For 11 crystals of space group P4/mmm that contain oxygen, the Poisson's ratio, elastic constant C33, Debye temperature and elastic constant C13 given here were calculated with PBEsol, using the unnamed code.

| crystal | Poisson's ratio | C33 (GPa) | elastic Debye temperature (K) | C13 (GPa) |
|---|---|---|---|---|
| NaLaTi2O6 | 0.2799 | 342 | 649.0 | 128.3 |
| MgZrAl2O6 | 0.2569 | 375 | 799.9 | 117.3 |
| NaLaHf2O6 | 0.2904 | 362 | 468.6 | 104.2 |
| BaSrTa2O6 | 0.2976 | 400 | 461.4 | 95.7 |
| NaLaZr2O6 | 0.2999 | 340 | 529.4 | 106.0 |
| Ba2ZrPbO6 | 0.2573 | 272 | 446.3 | 75.3 |
| Mg2ZnCdO4 | 0.2856 | 251 | 564.5 | 112.4 |
| Ba2VInO6 | 0.2561 | 234 | 488.9 | 82.6 |
| SrCaSn2O6 | 0.2658 | 316 | 548.1 | 81.8 |
| Ca3ZnO4 | 0.2384 | 237 | 613.6 | 71.2 |
| Sr3MgO4 | 0.2364 | 184 | 476.4 | 50.3 |

The elastic constant C33 and the Poisson's ratio tend to increase together: where the elastic constant C33 is higher, the Poisson's ratio is mostly higher too. MgZrAl2O6 and Mg2ZnCdO4 illustrate that the relation is not strict: MgZrAl2O6 has the higher elastic constant C33 of the two (375 GPa against 251 GPa), yet the lower Poisson's ratio (0.2569 against 0.2856). Another case of this kind concerns NaLaHf2O6 and NaLaZr2O6. The elastic constant C33 of NaLaHf2O6 is higher, at 362 GPa as opposed to 340 GPa, while its Poisson's ratio is lower, with 0.2904 for NaLaHf2O6 and 0.2999 for NaLaZr2O6. Going down the group in the series NaLaTi2O6 0.2799, NaLaZr2O6 0.2999, NaLaHf2O6 0.2904, the Poisson's ratio neither rises nor falls consistently. The highest Poisson's ratio in the table belongs to NaLaZr2O6 (0.2999), the lowest to Sr3MgO4 (0.2364).